## Films with (11-20) faces, minimum direct gap, ionisation energy and electron affinity

The table gives minimum direct gap, ionisation energy and electron affinity for 9 films with (11-20) faces, calculated with r2SCAN+D3(BJ)-ATM in the unnamed plane-wave code. All calculations use structures relaxed with PBE.

| crystal | crystal structure | film | minimum direct gap (eV) | ionisation energy (eV) | electron affinity (eV) |
|---|---|---|---|---|---|
| CsKPtBr3Cl3(11-20) | R3m | 15.0 Å | 1.9 | 6.97 | 5.0 |
| ZnHg2SeS2(11-20) | P3m1 | 10.4 Å | 1.0 | 5.80 | 4.8 |
| Ga5As4P(11-20) | R3m | 6.0 Å | 0.9 | 5.33 | 4.7 |
| AlIn4Sb3N2(11-20) | R3m | 6.2 Å | 0.4 | 4.76 | 4.6 |
| Zn2Hg3Te3Se2(11-20) | R3m | 8.9 Å | 1.2 | 5.46 | 4.3 |
| Al2Ga3AsP4(11-20) | R3m | 7.9 Å | 1.9 | 5.71 | 4.1 |
| AlInAs2(11-20) | R3m | 4.2 Å | 2.2 | 5.64 | 3.6 |
| MgZn3Se2S2(11-20) | P3m1 | 8.0 Å | 2.8 | 6.26 | 3.4 |
| Ge3Sn(11-20) | R3m | 4.2 Å, H-capped | 2.2 | 5.12 | 3.3 |

Crystals with a larger electron affinity mostly have a smaller minimum direct gap. An exception is CsKPtBr3Cl3(11-20). Its electron affinity, 5.0 eV, is larger than that of AlIn4Sb3N2(11-20), 4.6 eV, but its minimum direct gap, 1.9 eV, is larger than the 0.4 eV of AlIn4Sb3N2(11-20). Of all entries, MgZn3Se2S2(11-20) has the largest minimum direct gap (2.8 eV) and AlIn4Sb3N2(11-20) the smallest (0.4 eV).